# Calculated volume per atom and formation energy of crystals of space group I-4

For 19 crystals of space group I-4, the volume per atom and formation energy were calculated with SevenNet-l3i5, using SevenNet, and are summarised in the table. Mean atomic masses are given for reference and were obtained from the formulae, not from the calculations.

```
crystal     mean atomic mass (u)  volume per atom (Å³)  formation energy (eV/atom)
Hf2NbAlO8                   50.4                10.753                      -3.101
Zr2NbAlO8                   35.9                11.054                      -3.003
Zr2HfSnO8                   50.6                11.747                      -2.909
LaScTa2O8                   56.1                12.800                      -3.135
SrHfTiPbO6                  61.7                13.191                      -2.841
LiZrHfBiO6                  58.2                13.495                      -2.538
Ca2TiGeN4                   32.1                14.310                      -1.000
BaSrHfSnO6                  61.8                14.313                      -2.799
BaSrZrSnO6                  53.1                14.562                      -2.728
GaPO4                       27.4                15.615                      -2.131
SiGeO4                      27.5                16.048                      -2.197
AlPO4                       20.3                16.252                      -2.666
SiO2                        20.0                16.653                      -2.798
Si9C                        26.5                18.322                       0.097
AlInCu2S4                   49.6                20.141                      -0.657
ZnGa2S4                     47.6                21.596                      -0.736
TiGeO4                      30.7                21.767                      -2.324
Sc2CdS4                     47.2                28.098                      -1.343
ZnGa2Te4                   102.2                31.656                      -0.395
```

Crystals with a larger volume per atom tend to have a higher formation energy as well, though not without exceptions. One departure from this is found for SiO2 compared with Ca2TiGeN4. The volume per atom is larger for SiO2 (16.653 Å³ against 14.310 Å³), but the formation energy is lower (-2.798 eV/atom against -1.000 eV/atom). The tendency is also broken by Sc2CdS4 and Si9C: the volume per atom is larger for Sc2CdS4 (28.098 Å³) than for Si9C (18.322 Å³), yet the formation energy of Sc2CdS4, -1.343 eV/atom, is lower than the 0.097 eV/atom found for Si9C. Nearly equal values of the volume per atom are found for Ca2TiGeN4 and BaSrHfSnO6 (14.310 Å³, 14.313 Å³), but the formation energy is clearly different (-1.000 eV/atom against -2.799 eV/atom).

These results do not show that every crystal listed can be made. Some of them exist only on paper.